Point defects in crystals that contain gold compared by distance to the site's neighbours and density of states near the Fermi level

The table lists distance to the site's neighbours and density of states near the Fermi level for 10 point defects in crystals that contain gold, calculated at the r2SCAN level with the unnamed plane-wave code.

```
crystal,crystal structure,defect,mean distance to neighbours (Å),DOS within 0.4 eV of the Fermi level (states/eV per atom)
CeAuSn,P6_3mc,25% La,3.51,0.447
Ni4AgAuSn4,Pm,25% As,2.43,0.392
Cu5Au3Sn8,P2/m,"Pb-doped, cell of 32 atoms",2.87,0.333
CuAu5Sn6,P-3m1,6.67% Zn,2.80,0.316
AuSn,NiAs type,12.5% Y,2.96,0.366
Au,fcc,6.25% Ca,2.96,0.291
BeAu,P2_13,"In-doped, cell of 32 atoms",2.73,0.128
Ni3Au3Sn2,R-3m,16.7% Zn,2.63,0.440
NaAu2,cubic Laves,"Hf-doped, cell of 24 atoms",3.25,0.349
Cu5Au2Pd,P4/mmm,25% Hg,2.70,0.260
```

Here the density of states near the Fermi level does not follow the distance to the site's neighbours in any evident way.